## Calculated substitution energy and maximum gap near the Fermi level of point defects in crystals that contain sulfur

The table lists the substitution energy and maximum gap near the Fermi level of 8 point defects in crystals that contain sulfur. All values were calculated with r2SCAN in VASP 6.6.1.

```
crystal,crystal structure,defect,substitution energy (eV),max. gap near the Fermi level (eV)
Cd4Hg2Se5S,P3m1,"P-doped, cell of 36 atoms",2.07,0.280
Cu2ZnSnS4,I-42m,"Ru-doped, cell of 32 atoms",1.13,0.338
Ti3SnS8,–,"Bi-doped, sheet, cell of 36 atoms",4.50,0.412
SnS2,I4_1/amd,"Be-doped, cell of 24 atoms",1.81,0.580
Cu2SiS3,Cc,"Sn-doped, cell of 36 atoms",0.96,1.007
Cd4Te3S,Pmm2,"Al-doped, cell of 32 atoms",0.81,1.033
Na3SbSeS3,R3m,"Sn-doped, cell of 32 atoms",0.47,2.080
ZnS,zinc blende,"Mg-doped, cell of 32 atoms",-1.25,2.776
```

The maximum gap near the Fermi level ranges from 0.280 eV for P-doped Cd4Hg2Se5S to 2.776 eV for Mg-doped ZnS. The maximum gap near the Fermi level and the substitution energy tend to move in opposite directions. A larger maximum gap near the Fermi level mostly goes with a lower substitution energy. Bi-doped Ti3SnS8 is an exception. Its maximum gap near the Fermi level is larger than that of P-doped Cd4Hg2Se5S (0.412 eV against 0.280 eV). But its substitution energy is higher: 4.50 eV against 2.07 eV. Mean maximum gap near the Fermi level of the 3 crystals that contain tin: 0.443 eV. Mean maximum gap near the Fermi level of the others: 1.435 eV. We treat neutral defects only. The energies assume exchange of atoms with the pure elements.